Crystals of space group C2 and their calculated band gaps

For 11 crystals of space group C2, the band gaps were calculated with PBE0, using VASP 6.6.1, and are collected in the table that follows. It should be mentioned that the crystal structures had been relaxed with r2SCAN before these values were calculated. The column of mean atomic masses is derived from the formulas and not from the calculations.

<table>
<tr><th>crystal</th><th>band gap (eV)</th><th>mean atomic mass (u)</th></tr>
<tr><td>HfSnSe2S2</td><td>2.72</td><td>86.54</td></tr>
<tr><td>Ga3InCd2S8</td><td>2.86</td><td>57.52</td></tr>
<tr><td>Cd2HgTeSeS</td><td>1.52</td><td>110.67</td></tr>
<tr><td>MgZn2CdO4</td><td>3.23</td><td>41.43</td></tr>
<tr><td>Si2SnCO8</td><td>5.75</td><td>26.24</td></tr>
<tr><td>HfSnTe2Se2</td><td>1.78</td><td>118.39</td></tr>
<tr><td>Si2GeSnO8</td><td>6.11</td><td>31.29</td></tr>
<tr><td>SiGeSn2O8</td><td>5.31</td><td>38.84</td></tr>
<tr><td>Mg2Ag4GeSnSe8</td><td>2.11</td><td>81.45</td></tr>
<tr><td>Al2GaIn5Se8</td><td>1.03</td><td>83.10</td></tr>
<tr><td>CdCu2SnSe2S2</td><td>1.59</td><td>72.53</td></tr>
</table>

The largest band gap in the table belongs to Si2GeSnO8 (6.11 eV), the smallest to Al2GaIn5Se8 (1.03 eV). A general tendency may be observed here: the larger the band gap, the lower, as a rule, the mean atomic mass. The tendency does not hold in every case. Compare HfSnSe2S2 and CdCu2SnSe2S2: the former has the larger band gap (2.72 eV against 1.59 eV), but its mean atomic mass is higher (86.54 u against 72.53 u). The tendency also fails for HfSnTe2Se2 compared with Al2GaIn5Se8. The band gap of HfSnTe2Se2 is larger, 1.78 eV as opposed to 1.03 eV, yet HfSnTe2Se2 has the higher mean atomic mass, 118.39 u as against 83.10 u. The mean band gap is 5.72 eV among the 3 crystals that contain silicon and 2.10 eV among the rest.